# Crystals that contain phosphorus: volume per atom, density and elastic constant C11

The volume per atom, density and elastic constant C11 given here for 9 crystals that contain phosphorus are computed values. They come from MACE-MPA-0 calculations carried out with MACE.

```
crystal,structure,volume per atom (Å³),density (g/cm³),C11 (GPa)
TaNb2MoP4,P-6m2,15.167,8.028,327
TaNbP2,P-6m2,15.479,9.006,282
CaMgHf2P4,P4/mmm,19.232,5.885,218
GaP,rock salt,16.825,4.969,205
AlGa2In2P5,R3m,23.142,3.953,130
GaInP2,P-4m2,23.718,4.314,127
Ag3P,ReO3 type,27.852,5.285,126
Al2SbP,P-4m2,24.747,3.467,122
Al8Sb4As3P,R3m,25.928,3.837,104
```

In this table, the volume per atom mostly falls as the elastic constant C11 rises. A few crystals may depart from this. CaMgHf2P4 and GaP run against this trend. CaMgHf2P4 has the higher elastic constant C11 (218 GPa against 205 GPa). Yet its volume per atom is larger, at 19.232 Å³ against 16.825 Å³.

The volume per atom of Ag3P is the largest in this set, at 27.852 Å³. At the other end, TaNb2MoP4 has a volume per atom of 15.167 Å³. 3 crystals in the table contain aluminium. Their mean volume per atom is 24.606 Å³. The remaining crystals average 19.712 Å³.